**Point defects in crystals that contain selenium: calculated change in volume per atom and maximum gap near the Fermi level**

The change in volume per atom and maximum gap near the Fermi level of 15 point defects in crystals that contain selenium are listed in the table below. All values were calculated at the r2SCAN level with GPAW 26.7.0.

| crystal | crystal structure | defect | change in volume (%) | max. gap near the Fermi level (eV) |
|---|---|---|---|---|
| GaCuSe2 | I-42d | 12.5% Mg | 2.82 | 0.48 |
| Cd6Se5S | Cm | 20% Cl | 2.60 | 0.95 |
| CdSe | wurtzite | 12.5% Sb | 2.15 | 0.52 |
| Li2Se | antifluorite | I-doped, cell of 48 atoms | 1.98 | 3.30 |
| Ga2TeSe2 | I4_1md | Sn-doped, cell of 40 atoms | 1.28 | 1.01 |
| Zn3Se2S | P3m1 | As-doped, cell of 24 atoms | 1.07 | 1.85 |
| AlCuSeS | R3m | 14.3% Pt | 0.49 | 0.43 |
| Li2Cu2TeSe | P4mm | Bi-doped, cell of 24 atoms | 0.39 | 0.61 |
| VCu3Se4 | P-43m | 25% As | 0.35 | 0.89 |
| TaCu3Se3S | R3m | Sn-doped, cell of 32 atoms | 0.21 | 1.70 |
| Pb2SeS | P4/nmm | 12.5% P | −0.88 | 0.33 |
| Ge2TeSe | R3m | Br-doped, cell of 28 atoms | −1.16 | 0.72 |
| Mg2Pb4SeS5 | P3m1 | Au-doped, cell of 36 atoms | −1.27 | 0.97 |
| PbSe | I4/mmm | 25% Au, +1% biaxial strain in the (001) plane | −2.63 | 0.63 |
| ZrHf3Se8 | P-4m2 | 12.5% Cl | −2.69 | 0.24 |

Within this set, the change in volume per atom and the maximum gap near the Fermi level appear to be unrelated. A mean change in volume per atom of −1.59 % is obtained for the 3 crystals that contain lead, and one of 0.79 % for the remaining crystals. The change in volume per atom ranges from −2.69 % for ZrHf3Se8 with 12.5% Cl to 2.82 % for GaCuSe2 with 12.5% Mg.